This entry holds the band gap and effective electron mass of 9 crystals of space group R3, as calculated with AM05 in VASP. The structures used here come from earlier relaxations with PBE. The mean atomic mass is fixed by the formula and is not an output of the calculations.

```
crystal     band gap (eV)  mean atomic mass (u)  electron mass (mₑ)
ZnCdSn2O6           1.097                 51.12                0.17
ZnCdGeSnO6          1.508                 46.51                0.21
LaY2ScO6            4.292                 45.77                0.92
ZnCdGe2O6           1.823                 41.90                0.22
MgZnGe2O6           2.752                 33.09                0.27
LiNb2HO6            3.036                 28.98                1.74
MgZnSiGeO6          3.398                 28.64                0.33
MgZnSi2O6           4.344                 24.18                0.38
LiV2HO6             2.165                 20.58                2.26
```

The largest effective electron mass in the table belongs to LiV2HO6 (2.26 mₑ), the smallest to ZnCdSn2O6 (0.17 mₑ). Crystals with a higher mean atomic mass tend to have a smaller effective electron mass, though not in every case. The tendency does not hold for LaY2ScO6 and MgZnGe2O6. Although LaY2ScO6 has the higher mean atomic mass, 45.77 u compared with 33.09 u, its effective electron mass of 0.92 mₑ is larger than the 0.27 mₑ of MgZnGe2O6. The same kind of departure appears for LiNb2HO6 and MgZnSi2O6. Here LiNb2HO6 reaches a higher mean atomic mass, 28.98 u as opposed to 24.18 u, and still its effective electron mass is larger, at 1.74 mₑ compared with 0.38 mₑ for MgZnSi2O6. Among the 6 crystals that contain zinc, the mean effective electron mass is 0.26 mₑ, compared with 1.64 mₑ for the remaining ones.

As is usual for AM05, the calculated band gaps are likely to be smaller than measured ones.